## Films with (11-20) faces: ionisation energy, mean nearest-neighbour distance and band gap

This table holds calculated ionisation energy, mean nearest-neighbour distance and band gap for 14 films with (11-20) faces. The method was PBE, and the program was GPAW.

| crystal | crystal structure | film | ionisation energy (eV) | mean nearest-neighbour distance (Å) | band gap (eV) |
|---|---|---|---|---|---|
| AlN(11-20) | wurtzite | 11.0 Å | 5.79 | 1.87 | 2.95 |
| YAgF4(11-20) | R-3m | 4.0 Å | 6.68 | 2.20 | 2.86 |
| Al3SbAsP(11-20) | P3m1 | 4.1 Å | 5.56 | 2.40 | 1.87 |
| GaSb(11-20) | wurtzite | 4.4 Å | 5.11 | 2.63 | 1.35 |
| Sn2SeS(11-20) | R-3m | 4.2 Å | 4.85 | 2.68 | 1.31 |
| Pb3Te2Se(11-20) | P-3m1 | 4.6 Å | 4.77 | 2.95 | 1.22 |
| GaIn2Sb2As(11-20) | P3m1 | 4.5 Å | 4.93 | 2.64 | 1.16 |
| Li4CdP2(11-20) | R-3m | 8.7 Å | 4.22 | 2.44 | 1.05 |
| Ga3SbAs2(11-20) | P3m1 | 8.4 Å | 4.81 | 2.52 | 0.90 |
| SnPbSe2(11-20) | R-3m | 8.7 Å | 4.56 | 2.81 | 0.88 |
| Al2CS(11-20) | R3m | 13.8 Å | 4.65 | 2.03 | 0.86 |
| Al2InSb3(11-20) | P3m1 | 9.0 Å | 4.79 | 2.71 | 0.85 |
| BaCd2P2(11-20) | P-3m1 | 8.9 Å | 3.86 | 2.74 | 0.72 |
| AlInSbP(11-20) | P3m1 | 6.4 Å | 4.93 | 2.51 | 0.34 |

Where the ionisation energy is higher, the band gap is mostly larger too. AlInSbP(11-20) and Li4CdP2(11-20) go against this tendency. The ionisation energy of AlInSbP(11-20) is 4.93 eV and that of Li4CdP2(11-20) is 4.22 eV, but the band gap of AlInSbP(11-20), 0.34 eV, is smaller than that of Li4CdP2(11-20), 1.05 eV.